Below you will find 9 crystals that contain tantalum. Their mean nearest-neighbour distance, formation energy and density were computed with HSE06 in the unnamed code. The mean atomic mass in the table is not a calculated result. It follows directly from the formula.

| crystal | structure | mean nearest-neighbour distance (Å) | formation energy (eV/atom) | density (g/cm³) | mean atomic mass (u) |
|---|---|---|---|---|---|
| Ta2Mo3 | I4/mmm | 2.73 | -0.219 | 13.2 | 129.95 |
| HfTaMo4 | Cmmm | 2.73 | -0.131 | 12.4 | 123.87 |
| ZrTaV4 | F-43m | 2.67 | 0.009 | 8.5 | 79.32 |
| Ta3Co2Cu | P4/mmm | 2.65 | 0.225 | 14.1 | 120.71 |
| TaNb5Co4Cu2 | I4/mmm | 2.64 | 0.232 | 9.9 | 84.03 |
| ZrTaC2 | P-3m1 | 2.27 | -0.889 | 10.3 | 74.05 |
| Ta2W3C5 | P-6m2 | 2.20 | -0.227 | 15.1 | 97.35 |
| Ta5V3N8 | Amm2 | 2.13 | -1.203 | 12.4 | 73.10 |
| TaGaO4 | P2/c | 1.93 | -2.533 | 8.2 | 52.44 |

If you compare pairs of crystals, the one with the higher mean atomic mass mostly also has the larger mean nearest-neighbour distance. The tendency does not hold for Ta2W3C5 and ZrTaV4. The mean atomic mass of Ta2W3C5 is 97.35 u and that of ZrTaV4 is 79.32 u, but the mean nearest-neighbour distance of Ta2W3C5 (2.20 Å) is smaller than that of ZrTaV4 (2.67 Å).